### Formation energy and maximum atomic spin moment across crystals of space group P3m1 that contain palladium

The formation energy and maximum atomic spin moment of 9 crystals of space group P3m1 that contain palladium were calculated with PBEsol in GPAW and are gathered in the table that follows. No calculation lies behind the mean atomic mass, which is determined by the composition given in the formula.

```
crystal       formation energy (eV/atom)  mean atomic mass (u)  max. spin moment of an atom (μB)
Co2Ag5Pd2Sn3                     -0.0219                 102.2                             1.720
V3Pd3Pt2Ge2                       0.0070                 100.8                             1.387
Ni3Cu3Ag2Pd4                      0.0654                  84.0                             0.771
FePd                              0.0479                  81.1                             2.796
Fe2Co5Pd3                         0.1137                  72.6                             2.476
Co5Pd3SiGe3                      -0.2822                  71.7                             0.612
Fe2NiPd                           0.0887                  69.2                             2.669
Co6Pd2SiGe3                      -0.2515                  67.7                             0.355
Fe2Co2NiPd                        0.0949                  65.8                             2.600
```

As a rule, though with exceptions, a crystal whose formation energy is higher also has a larger maximum atomic spin moment. Among the crystals that break the pattern are Fe2Co5Pd3 and FePd, where a higher formation energy for Fe2Co5Pd3 (0.1137 eV/atom against 0.0479 eV/atom) goes with a smaller maximum atomic spin moment (2.476 μB against 2.796 μB). Taking only the 3 crystals that contain germanium, the formation energy averages -0.1756 eV/atom, whereas the others average 0.0648 eV/atom. Of the crystals in the table, Fe2Co5Pd3 has the highest formation energy, at 0.1137 eV/atom, and Co5Pd3SiGe3 has the lowest, at -0.2822 eV/atom.